This memo reports the maximum atomic spin moment and work function of 14 films with (110) faces that contain cobalt. All values were calculated with r2SCAN using the unnamed code. The calculations were performed on structures that had been relaxed beforehand with PBEsol.

| crystal | crystal structure | film | max. spin moment of an atom (μB) | work function (eV) |
|---|---|---|---|---|
| FeCo2Pt(110) | Pmmm | 8.4 Å | 3.119 | 4.999 |
| FeCo(110) | CsCl type | 5.9 Å | 3.074 | 4.943 |
| Fe5Co4Ni(110) | P4/mmm | 4.0 Å | 3.114 | 4.788 |
| MnCoNiSi(110) | – | 8 Å, Ni at the surface | 3.768 | 4.772 |
| MnCoNiPt(110) | – | 8 Å, Mn at the surface | 3.893 | 4.760 |
| FeCo2Ni3(110) | P4mm | 5.2 Å | 3.129 | 4.649 |
| MnCoNiPd(110) | Pmm2 | 6.3 Å | 3.900 | 4.643 |
| CoNiCu(110) | I4mm | 8.7 Å | 2.067 | 4.641 |
| MnCo2Si(110) | – | 8 Å, Co at the surface | 3.594 | 4.626 |
| MnCoRhSi(110) | – | 8 Å, Rh at the surface | 3.815 | 4.557 |
| Mn2FeCoPd2Si2(110) | – | 8 Å, Co at the surface | 3.954 | 4.527 |
| MnFe2Co(110) | P4mm | 3.9 Å | 3.689 | 4.467 |
| FeCoB(110) | Fmmm | 3.6 Å | 2.694 | 4.247 |
| CoCu2(110) | C2/m | 7.1 Å | 2.037 | 4.180 |

No clear relation between maximum atomic spin moment and work function is apparent in this table. The 7 crystals that contain manganese have a mean maximum atomic spin moment of 3.802 μB, compared with 2.748 μB for the remaining crystals.